# Table of change in volume per atom, distance to the site's neighbours and density of states near the Fermi level for point defects in crystals that contain indium

The table lists the change in volume per atom, distance to the site's neighbours and density of states near the Fermi level of 18 point defects in crystals that contain indium, calculated with r2SCAN in VASP.

| crystal | crystal structure | defect | change in volume (%) | mean distance to neighbours (Å) | DOS within 0.4 eV of the Fermi level (states/eV per atom) |
|---|---|---|---|---|---|
| InBSb2 | P-4m2 | Sn-doped, cell of 32 atoms | 0.58 | 2.8028 | 0.164 |
| Na3InO2 | Pmmm | Zn-doped, cell of 24 atoms | −0.48 | 1.7684 | 0.176 |
| GaIn5As3N3 | P31m | 20% Ge | −0.81 | 2.5058 | 0.203 |
| InBi | zinc blende | Hg-doped, cell of 32 atoms | −0.25 | 2.8910 | 0.211 |
| SrInCdSb2 | P3m1 | 8.33% Sn | −0.40 | 2.9268 | 0.258 |
| In3Ag12Au | Pmmm | 4.17% Cd | 0.48 | 2.9647 | 0.275 |
| InAu3 | Pmmn | 12.5% Cd | −0.31 | 2.9569 | 0.284 |
| Hf2InC | P6_3/mmc | Si-doped, cell of 32 atoms | 3.08 | 2.4548 | 0.284 |
| In2Ag3Sn | P4/mmm | Hg-doped, cell of 24 atoms | −0.21 | 3.0738 | 0.317 |
| AlInAs2 | P-3m1 | 12.5% Sn | 4.17 | 2.9559 | 0.317 |
| InAu2Bi | P-6m2 | 25% Ag | −1.25 | 2.9063 | 0.341 |
| GaInSe2 | P4/mmm | Sb-doped, cell of 32 atoms | 0.83 | 2.8854 | 0.344 |
| LuInAu2 | Heusler | Al-doped, cell of 32 atoms | −0.89 | 2.7919 | 0.349 |
| TaNbIn2N4 | P-6m2 | 25% C | 2.34 | 2.2510 | 0.353 |
| GaInTe2 | R-3m | Cd-doped, cell of 28 atoms | −0.61 | 3.0376 | 0.386 |
| In2Pt | antifluorite | Mn-doped, cell of 24 atoms | 0.79 | 2.8012 | 0.391 |
| In3AsP2 | I4/mmm | 16.7% Pb | 2.43 | 2.8274 | 0.457 |
| Ti3In | P6_3/mmc | Cd-doped, cell of 24 atoms | −0.14 | 2.9455 | 1.171 |

The distance to the site's neighbours is largest for Hg-doped In2Ag3Sn, at 3.0738 Å, and smallest for Zn-doped Na3InO2, at 1.7684 Å. The distance to the site's neighbours does not follow the density of states near the Fermi level in any clear way here.